The table lists the density and lattice parameter a of 10 crystals of space group Cmmm that contain nitrogen, calculated with PBEsol in CP2K.

```json
[
  {"crystal": "Nb4CN3", "density (g/cm³)": 8.3, "a (Å)": 6.2434},
  {"crystal": "Zr3HfN4", "density (g/cm³)": 9.0, "a (Å)": 6.4218},
  {"crystal": "Hf2TaN", "density (g/cm³)": 14.4, "a (Å)": 4.6606},
  {"crystal": "HfW7N8", "density (g/cm³)": 16.0, "a (Å)": 6.5536},
  {"crystal": "HfNb7N8", "density (g/cm³)": 9.2, "a (Å)": 6.2165},
  {"crystal": "V4CN3", "density (g/cm³)": 6.2, "a (Å)": 5.7816},
  {"crystal": "NbNF", "density (g/cm³)": 5.5, "a (Å)": 6.7252},
  {"crystal": "Ta4CN3", "density (g/cm³)": 15.3, "a (Å)": 6.2086},
  {"crystal": "Hf2TiN", "density (g/cm³)": 10.8, "a (Å)": 4.4781},
  {"crystal": "HfTa7N8", "density (g/cm³)": 15.4, "a (Å)": 6.1888}
]
```

At the extremes of lattice parameter a stand NbNF with 6.7252 Å and Hf2TiN with 4.4781 Å. The values of density and lattice parameter a in the table appear unrelated. The series V4CN3 5.7816 Å, Nb4CN3 6.2434 Å, Ta4CN3 6.2086 Å changes one element down a group, but the lattice parameter a neither rises nor falls throughout.